### Computed maximum atomic spin moment and volume per atom for crystals that contain platinum

The table lists the maximum atomic spin moment and volume per atom of 9 crystals that contain platinum, as calculated with PBE+U in VASP. The mean atomic mass is derived from the chemical formula rather than from the calculations.

<table>
<tr><th>crystal</th><th>structure</th><th>mean atomic mass (u)</th><th>max. spin moment of an atom (μB)</th><th>volume per atom (Å³)</th></tr>
<tr><td>FePtBO4</td><td>Pnma</td><td>47</td><td>4.27</td><td>13.45</td></tr>
<tr><td>CaMn3Pt4O12</td><td>Immm</td><td>59</td><td>4.50</td><td>11.57</td></tr>
<tr><td>Rb3MnPtO4</td><td>Cmcm</td><td>63</td><td>3.78</td><td>20.29</td></tr>
<tr><td>Ba3VPtO6</td><td>R-3c</td><td>69</td><td>2.58</td><td>15.89</td></tr>
<tr><td>GdMg2Cd2Pt</td><td>P-62m</td><td>104</td><td>6.97</td><td>21.98</td></tr>
<tr><td>EuAl2In2Pt4</td><td>P6_3/mmc</td><td>135</td><td>6.69</td><td>20.14</td></tr>
<tr><td>EuPt3As</td><td>P4/nmm</td><td>162</td><td>6.70</td><td>19.62</td></tr>
<tr><td>Gd4PtPb</td><td>F-43m</td><td>172</td><td>7.10</td><td>28.96</td></tr>
<tr><td>GdHgPt</td><td>Pnma</td><td>184</td><td>6.93</td><td>22.62</td></tr>
</table>

At the top of the range in maximum atomic spin moment stands Gd4PtPb with 7.10 μB. At the bottom stands Ba3VPtO6 with 2.58 μB. Where the mean atomic mass is higher, the maximum atomic spin moment is usually larger too. One exception is given by Ba3VPtO6 and FePtBO4, with values of mean atomic mass of 69 u and 47 u and values of maximum atomic spin moment of 2.58 μB and 4.27 μB. Here the crystal with the higher mean atomic mass, Ba3VPtO6, has the smaller maximum atomic spin moment. The mean maximum atomic spin moment is 3.78 μB for the 4 crystals that contain oxygen and 6.88 μB for all others.